The following table contains calculated values of the band gap, ionisation energy and surface energy for 18 films with (100) faces. The calculations were carried out in GPAW with PBEsol.

\begin{tabular}{lrrrrr}
\hline
crystal & crystal structure & film & band gap (eV) & ionisation energy (eV) & surface energy (J/m²) \\
\hline
SiO2(100) & Pna2\_1 & 5.1 Å & 5.675 & 8.4 & 0.701 \\
MgSiO3(100) & C2/m & 6.2 Å & 4.925 & 7.8 & 0.222 \\
Ga2O3(100) & C2/m & 11.9 Å & 2.137 & 7.2 & 0.723 \\
NbSi2BiO8(100) & I-4m2 & 6.8 Å & 2.168 & 6.6 & 0.510 \\
BaTa2O6(100) & Pbam & 9.1 Å & 2.741 & 5.9 & 0.823 \\
Li3PS4(100) & I-42m & 5.5 Å & 2.674 & 5.7 & 0.483 \\
AlIn2P3(100) & I-4m2 & 4.1 Å & 1.736 & 5.5 & 0.652 \\
AgAuTe(100) & Cmcm & 4.4 Å & 1.850 & 5.4 & 0.320 \\
Ag3PS4(100) & Pmn2\_1 & 3.8 Å & 1.785 & 5.3 & 0.441 \\
Al4GaSb5(100) & Imm2 & 4.4 Å & 1.313 & 5.1 & 0.534 \\
Al2Ga3Sb5(100) & Imm2 & 4.3 Å & 1.154 & 5.0 & 0.504 \\
CdPbSe2(100) & Pmn2\_1 & 6.1 Å & 0.732 & 5.0 & 0.576 \\
Si2GeC(100) & Pmn2\_1 & 8.5 Å & 0.316 & 4.8 & 1.193 \\
Cu2GeSe3(100) & Imm2 & 4.0 Å & 0.555 & 4.8 & 0.355 \\
Ge2Sb2Te5(100) & P-1 & 10.2 Å & 0.173 & 4.5 & 0.245 \\
Cs2NbCuSe4(100) & Fddd & 5.7 Å & 0.217 & 3.9 & 0.811 \\
KCu3S2(100) & C2/m & 19.8 Å & 0.303 & 3.5 & 0.539 \\
K2HgO2(100) & I4/mmm & 5.8 Å & 0.582 & 3.1 & 0.500 \\
\hline
\end{tabular}

Crystals with a larger band gap mostly have a higher ionisation energy as well. K2HgO2(100) and Ge2Sb2Te5(100) run against this tendency. Although K2HgO2(100) has the larger band gap (0.582 eV, compared with 0.173 eV for Ge2Sb2Te5(100)), its ionisation energy of 3.1 eV is lower than the 4.5 eV of Ge2Sb2Te5(100).

In this set, the ionisation energy is highest for SiO2(100) and lowest for K2HgO2(100), with values of 8.4 eV and 3.1 eV. A mean ionisation energy of 6.9 eV is found for the 4 crystals that contain silicon, compared with 5.0 eV for the rest.